Density of states near the Fermi level and maximum atomic spin moment computed for films with (11-20) faces

We calculated the density of states near the Fermi level and maximum atomic spin moment of 14 films with (11-20) faces with LDA, using SIESTA 5.4.2, and the results are collected in the following table. The structures entering these calculations had been optimized with PBEsol.

\begin{tabular}{lrrrr}
\hline
crystal & crystal structure & film & DOS within 0.2 eV of the Fermi level (states/eV per atom) & max. spin moment of an atom (μB) \\
\hline
HfVN2(11-20) & P-6m2 & 3.6 Å & 0.60 & 1.27 \\
CoPtO2(11-20) & R-3m & 7.0 Å & 0.63 & 1.49 \\
Al3Co(11-20) & R-3m & 5.6 Å & 0.73 & 0.85 \\
Fe2Pd3Te5(11-20) & – & 10 Å, Fe at the surface & 0.82 & 1.89 \\
FePd(11-20) & R-3m & 4.0 Å & 1.00 & 3.04 \\
AlCo(11-20) & WC type & 6.8 Å & 1.00 & 0.87 \\
Mn2Co2SiGe(11-20) & P-6m2 & 4.0 Å & 1.09 & 2.41 \\
CoRu3Mo3(11-20) & R3m & 6.7 Å & 1.21 & 0.74 \\
CoPt(11-20) & R-3m & 9.3 Å & 1.29 & 1.99 \\
CoNi(11-20) & R-3m & 6.1 Å & 1.43 & 1.84 \\
CoRu(11-20) & R-3m & 6.4 Å & 1.56 & 1.35 \\
NiPt(11-20) & R-3m & 9.4 Å & 1.69 & 0.89 \\
CoRh(11-20) & WC type & 6.5 Å & 1.71 & 1.90 \\
NiPtRu2(11-20) & P3m1 & 4.0 Å & 1.82 & 0.33 \\
\hline
\end{tabular}

We find no systematic dependence of the density of states near the Fermi level on the maximum atomic spin moment among these crystals. The largest maximum atomic spin moment in the table is that of FePd(11-20), at 3.04 μB, whereas NiPtRu2(11-20), at 0.33 μB, has the smallest. Comparable values of the maximum atomic spin moment (1.89 μB for Fe2Pd3Te5(11-20), 1.90 μB for CoRh(11-20)) are accompanied by distinctly different values of the density of states near the Fermi level (0.82 states/eV per atom and 1.71 states/eV per atom).